Results for crystals of three elements: band gaps

Using VASP 6.6.1, the band gaps of 12 crystals of three elements were calculated with revTPSS. The results are tabulated below. Before these calculations, the structures were relaxed with r2SCAN. Unlike the other columns, the mean atomic mass follows from the formula alone.

| crystal | band gap (eV) | mean atomic mass (u) |
|---|---|---|
| GeSnO4 (P-42_1m) | 1.24 | 42.6 |
| Al3In2P5 (R3m) | 1.10 | 46.5 |
| WSnO5 (Pmn2_1) | 0.93 | 54.6 |
| AgAuF4 (I4/mcm) | 0.93 | 63.5 |
| Mg2TeSe (I-42d) | 2.64 | 63.8 |
| TaNb3P4 (Cm) | 0.00 | 72.9 |
| NbWSi2 (R-3m) | 0.00 | 83.2 |
| NbFeSb (half-Heusler) | 0.58 | 90.2 |
| PdWSi (Cm) | 0.00 | 106.1 |
| Cd2TeSe (F-43m) | 0.46 | 107.8 |
| NiPtRu2 (Pmmm) | 0.00 | 114.0 |
| Pb4SeS3 (Pmmm) | 0.36 | 125.5 |

Values of band gap of 0.93 eV for AgAuF4 and 2.64 eV for Mg2TeSe are found, despite nearly equal values of mean atomic mass of 63.5 u and 63.8 u. Where the mean atomic mass is higher, the band gap is usually smaller. One exception is given by Cd2TeSe and TaNb3P4, with values of mean atomic mass of 107.8 u and 72.9 u and values of band gap of 0.46 eV and 0.00 eV. Here the crystal with the higher mean atomic mass, Cd2TeSe, has the larger band gap.